# Calculated Poisson's ratio and Debye temperature of crystals of space group R3m that contain carbon

The table lists the Poisson's ratio and Debye temperature of 15 crystals of space group R3m that contain carbon, calculated with PET-OMat-S in UPET.

```
crystal,Poisson's ratio,elastic Debye temperature (K)
WSi4C5,0.2435,734.1
HfSi4C5,0.2843,634.1
TiVMoC2,0.2784,630.2
Si8GeC,0.2388,565.6
HfNb4C2N3,0.2934,559.4
HfTa4W2C7,0.2522,529.6
TaWMoC2,0.3130,435.1
TiNbSiC,0.3682,413.3
HfNbW2C3,0.3418,388.0
TiCrSiC,0.4088,374.0
ZrNbSiC,0.3885,336.9
TiTaC,0.3709,314.6
Si3Ge3PbC,0.3230,287.9
VGaGeC,0.3862,282.9
Ge3Sn2Pb2C,0.2952,197.7
```

The highest Poisson's ratio belongs to TiCrSiC and the lowest Poisson's ratio to Si8GeC. Where the Poisson's ratio is higher, the Debye temperature is usually lower. Compare TiCrSiC and Ge3Sn2Pb2C: Poisson's ratio 0.4088 and 0.2952, Debye temperature 374.0 K and 197.7 K. Despite the higher Poisson's ratio, TiCrSiC has the higher Debye temperature.